### Band gap, birefringence, static permittivity and mean nearest-neighbour distance of crystals of three elements

For 8 crystals of three elements, the table gives the band gap, birefringence, static permittivity and mean nearest-neighbour distance as calculated with PBE in VASP 6.6.1.

| crystal | structure | band gap (eV) | birefringence, extraordinary less ordinary index | static relative permittivity | mean nearest-neighbour distance (Å) |
|---|---|---|---|---|---|
| CsClO3 | R3m | 5.39 | −0.11 | 6.4 | 1.869 |
| Al3InO6 | R3 | 3.51 | −0.03 | 12.5 | 1.912 |
| LuAlO3 | P3m1 | 2.81 | −0.10 | 10.7 | 1.931 |
| CaZrO3 | P4mm | 3.51 | −0.05 | 33.8 | 2.100 |
| Y2SO2 | P-3m1 | 3.00 | −0.01 | 14.6 | 2.394 |
| LiInS2 | I-42d | 2.17 | 0.07 | 8.2 | 2.464 |
| TiPtSn | half-Heusler | 0.78 | 0.00 | 26.4 | 2.697 |
| Mg3ZnTe4 | P-43m | 1.80 | 0.00 | 8.9 | 2.744 |

In this table, static permittivity and mean nearest-neighbour distance show no clear relation. Of all crystals in the table, CaZrO3 has the highest static permittivity (33.8) and CsClO3 the lowest (6.4).